**Volume per atom and Fermi velocity of crystals that contain palladium**

This table contains 18 crystals that contain palladium with their volume per atom and Fermi velocity, calculated with r2SCAN in the unnamed code.

| crystal | structure | volume per atom (Å³) | mean Fermi velocity (×10⁵ m/s) |
|---|---|---|---|
| PdWSi | half-Heusler | 16.784 | 2.358 |
| TiPd | Pmma | 15.440 | 3.224 |
| MgPd3 | Cu3Au type | 15.191 | 3.313 |
| CuPd2 | I4/mmm | 13.812 | 3.351 |
| HfPdWSi | Pmmm | 15.820 | 3.454 |
| NiCuPdSb | Pmmm | 14.407 | 4.651 |
| LuPd3 | Cu3Au type | 16.598 | 4.688 |
| BaPdAs | P-6m2 | 26.217 | 4.856 |
| PdSe | NiAs type | 18.391 | 5.068 |
| TaPd3 | I4/mmm | 15.178 | 5.611 |
| AgHgPd2 | C2/m | 16.799 | 6.282 |
| AlCuPd2 | P4/mmm | 13.581 | 7.236 |
| Cu2PdSn | P-6m2 | 16.741 | 7.858 |
| InPd | WC type | 18.343 | 8.134 |
| LiPd2Pb | Heusler | 16.643 | 8.429 |
| AuPdSnSb | P3m1 | 21.776 | 8.971 |
| Cu2Pd | I4/mmm | 12.633 | 9.144 |
| Au3Pd | I4/mmm | 16.823 | 9.882 |

The values of Fermi velocity give no clear indication of volume per atom here. Fermi velocity is almost equal for AuPdSnSb (8.971 ×10⁵ m/s) and Cu2Pd (9.144 ×10⁵ m/s), whereas volume per atom is 21.776 Å³ and 12.633 Å³ respectively. The 5 crystals that contain copper have a mean volume per atom of 14.235 Å³. For the others, the mean is 17.693 Å³.